This table lists the band gaps of 8 crystals of four elements, as calculated with LDA in GPAW. The crystal structures had been relaxed with PBE before these calculations. Unlike the other columns, the mean atomic mass comes directly from the formula.

```
crystal       structure  band gap (eV)  mean atomic mass (u)
Ca2MgMoO6          I4/m            2.3                    30
ScAlGa6O12           P1            2.4                    34
YAlGaN3            P3m1            0.9                    38
ZrHfNb2O8          P422            0.0                    49
BaSrRu2O6          Imm2            0.0                    52
ZrHfSn2O6        P4/mmm            1.7                    60
CdGeAsN            P3m1            0.0                    68
Ga2In3Te3Se2       C2/m            0.0                   102
```

The 5 crystals that contain oxygen have a mean band gap of 1.3 eV, the others one of 0.3 eV. As a rule, a higher mean atomic mass goes with a smaller band gap in this table, though not in every case. Compared with ZrHfNb2O8, ZrHfSn2O6 has the higher mean atomic mass (60 u against 49 u), yet its band gap, at 1.7 eV against 0.0 eV, is larger.